### Calculated density of states near the Fermi level, volume per atom and formation energy of crystals that contain iridium

The following table covers 9 crystals that contain iridium. Their density of states near the Fermi level, volume per atom and formation energy are not measured values but results of LDA calculations that I carried out with SIESTA 5.4.2. The mean atomic mass follows directly from the formula and does not depend on the calculations.

```
crystal              mean atomic mass (u)  DOS within 0.2 eV of the Fermi level (states/eV per atom)  volume per atom (Å³)  formation energy (eV/atom)
Zr3Al3PdIr2 (P-62m)                 93.94                                                        0.4                 16.75                       -0.92
Al3NiIrRu (P4mm)                    72.15                                                        0.3                 12.48                       -0.84
Pd2PtIrSi4 (Pm)                     89.06                                                        0.2                 14.24                       -0.71
Al4NiAgIr2 (Cmmm)                   82.37                                                        0.3                 13.29                       -0.65
Ir3Si2 (P-3m1)                     126.57                                                        0.2                 13.90                       -0.63
PtIrSiGe (Pmn2_1)                  122.00                                                        0.1                 14.91                       -0.57
NiIrSi4 (P4/mmm)                    60.54                                                        0.2                 13.92                       -0.50
TaCuIr2 (P4/mmm)                   157.23                                                        0.2                 13.84                       -0.43
PdIrGe (P6_3/mmc)                  123.76                                                        0.5                 14.13                       -0.11
```

No clear trend links the mean atomic masses in the table to the volumes per atom. The volume per atom is largest for Zr3Al3PdIr2 and smallest for Al3NiIrRu, with values of 16.75 Å³ and 12.48 Å³. Averaged over the 3 crystals that contain nickel, the volume per atom is 13.23 Å³. For the rest of the table, the mean is 14.63 Å³.